We computed the density of states near the Fermi level and work function of 18 films with (100) faces at the WC level in SIESTA 5.4.2, and the table gathers the values. Before the calculations reported here, each structure was relaxed with PBEsol.

```
crystal         crystal structure                     film  DOS within 0.2 eV of the Fermi level (states/eV per atom)  work function (eV)
CoCu4(100)                   C2/m                    7.3 Å                                                      0.882               4.721
ZrTa2(100)                 I4/mmm                    5.0 Å                                                      1.052               3.044
CaPd2SbAs(100)                  –   9 Å, Sb at the surface                                                      0.503               4.111
TaWN2(100)                 Pmn2_1                    4.6 Å                                                      0.325               3.393
Co2C(100)                    Pnnm                    4.3 Å                                                      1.230               4.530
HfNi2Si2(100)              I4/mmm                    7.4 Å                                                      0.830               4.520
CuAuSn8(100)                 C222                    9.7 Å                                                      0.484               4.208
Zr5CN4(100)                  C2/m                    9.3 Å                                                      0.331               3.146
Sn3Pb2Sb5(100)                  –  15 Å, Pb at the surface                                                      0.440               3.972
GaPt2Sb(100)               Pmn2_1                    5.7 Å                                                      0.560               4.744
PdSi(100)                    Pnma                    8.3 Å                                                      0.371               4.821
TaNbN2(100)                  Imm2                    5.9 Å                                                      0.615               3.863
ZrCuSi2(100)               P4/nmm                    5.5 Å                                                      0.525               4.073
CaCoNiAs2(100)              I-4m2                    4.0 Å                                                      0.631               4.497
TiSi(100)                    Pnma                    9.7 Å                                                      0.528               2.693
TiO(100)                     C2/m                   16.7 Å                                                      0.537               2.610
BaAl4(100)                 I4/mmm                    9.0 Å                                                      0.478               3.084
TiSi2(100)                   Fddd                    6.0 Å                                                      0.706               3.810
```

Comparing the work function with the density of states near the Fermi level, no clear trend emerges across these crystals. With a nearly equal work function (4.530 eV versus 4.497 eV), Co2C(100) and CaCoNiAs2(100) still have a markedly different density of states near the Fermi level, 1.230 states/eV per atom versus 0.631 states/eV per atom.